The table below collects the density of states near the Fermi level, work function, net spin moment per atom and surface energy of 7 films with (110) faces that contain boron, all of which were calculated with PBEsol in GPAW 26.7.0.

```json
[
  {"crystal": "CoNi3B2(110)", "crystal structure": "Fmm2", "film": "3.6 Å", "DOS within 0.2 eV of the Fermi level (states/eV per atom)": 0.9, "work function (eV)": 4.803, "net moment per atom (μB)": 0.248, "surface energy (J/m²)": 2.716},
  {"crystal": "CoNiB(110)", "crystal structure": "Fmmm", "film": "3.6 Å", "DOS within 0.2 eV of the Fermi level (states/eV per atom)": 1.1, "work function (eV)": 4.748, "net moment per atom (μB)": 0.428, "surface energy (J/m²)": 2.851},
  {"crystal": "FeCo2NiB2(110)", "crystal structure": "Fmm2", "film": "5.4 Å", "DOS within 0.2 eV of the Fermi level (states/eV per atom)": 0.8, "work function (eV)": 4.718, "net moment per atom (μB)": 0.780, "surface energy (J/m²)": 2.837},
  {"crystal": "FeNi3B2(110)", "crystal structure": "Fmm2", "film": "3.6 Å", "DOS within 0.2 eV of the Fermi level (states/eV per atom)": 0.9, "work function (eV)": 4.674, "net moment per atom (μB)": 0.511, "surface energy (J/m²)": 2.651},
  {"crystal": "FeNiB(110)", "crystal structure": "Fmmm", "film": "7.1 Å", "DOS within 0.2 eV of the Fermi level (states/eV per atom)": 0.8, "work function (eV)": 4.644, "net moment per atom (μB)": 0.706, "surface energy (J/m²)": 2.755},
  {"crystal": "Fe3NiB2(110)", "crystal structure": "Fmm2", "film": "7.2 Å", "DOS within 0.2 eV of the Fermi level (states/eV per atom)": 0.7, "work function (eV)": 4.545, "net moment per atom (μB)": 1.068, "surface energy (J/m²)": 2.868},
  {"crystal": "FeCoB(110)", "crystal structure": "Fmmm", "film": "5.3 Å", "DOS within 0.2 eV of the Fermi level (states/eV per atom)": 0.9, "work function (eV)": 4.540, "net moment per atom (μB)": 1.071, "surface energy (J/m²)": 3.052}
]
```

On the whole, crystals with a larger net spin moment per atom tend to have a smaller work function, although the tendency is not without exceptions. FeCo2NiB2(110) runs against this tendency: its net spin moment per atom of 0.780 μB is larger than that of FeNi3B2(110) (0.511 μB), yet its work function, 4.718 eV, is larger than the 4.674 eV found for FeNi3B2(110). The largest net spin moment per atom in the table is found for FeCoB(110), namely 1.071 μB, and the smallest for CoNi3B2(110), namely 0.248 μB.